**Distance to the site's neighbours, density of states near the Fermi level and change in volume per atom for a set of point defects in crystals that contain aluminium**

Calculations with r2SCAN, carried out in VASP, provide the distance to the site's neighbours, density of states near the Fermi level and change in volume per atom of the 10 point defects in crystals that contain aluminium listed in the table below.

| crystal | crystal structure | defect | mean distance to neighbours (Å) | DOS within 0.4 eV of the Fermi level (states/eV per atom) | change in volume (%) |
|---|---|---|---|---|---|
| MgAlB4 | Immm | Cd-doped, cell of 24 atoms | 2.5306 | 0.156 | 4.478 |
| LiAl2Pd | Heusler | Mn-doped, cell of 32 atoms | 2.5471 | 0.237 | -0.732 |
| TiAlCo2 | Heusler | Sn-doped, cell of 32 atoms | 2.5887 | 0.331 | 1.855 |
| LaAl3Ag | I4mm | Si-doped, cell of 45 atoms | 2.6170 | 0.277 | -0.523 |
| Ti4AlSi3 | Pm | 8.33% Ga | 2.6187 | 0.509 | 0.662 |
| CaAl2 | cubic Laves | Ga-doped, cell of 24 atoms | 2.8319 | 0.468 | -0.344 |
| Al2Cu | I4/mcm | 25% Li | 2.9191 | 0.270 | 0.120 |
| Nb3Al | Pm-3n | In-doped, cell of 32 atoms | 2.9722 | 1.176 | 0.947 |
| Ti5Al2C3 | R-3m | 25% In | 3.0514 | 0.324 | 1.712 |
| Sc2Al | P6_3/mmc | 25% In | 3.1323 | 1.042 | 2.195 |

The distance to the site's neighbours and the density of states near the Fermi level tend to increase together: crystals with a larger distance to the site's neighbours mostly show a higher density of states near the Fermi level. The tendency does not hold for Al2Cu with 25% Li and Sn-doped TiAlCo2. The distance to the site's neighbours is 2.9191 Å for Al2Cu with 25% Li and 2.5887 Å for Sn-doped TiAlCo2, but the density of states near the Fermi level of Al2Cu with 25% Li, 0.270 states/eV per atom, is lower than the 0.331 states/eV per atom of Sn-doped TiAlCo2.

A further exception is found for Ti5Al2C3 with 25% In and Ti4AlSi3 with 8.33% Ga. Although Ti5Al2C3 with 25% In has the larger distance to the site's neighbours (3.0514 Å against 2.6187 Å), its density of states near the Fermi level of 0.324 states/eV per atom is lower than that of Ti4AlSi3 with 8.33% Ga, which is 0.509 states/eV per atom. The distance to the site's neighbours ranges from 2.5306 Å for Cd-doped MgAlB4 to 3.1323 Å for Sc2Al with 25% In.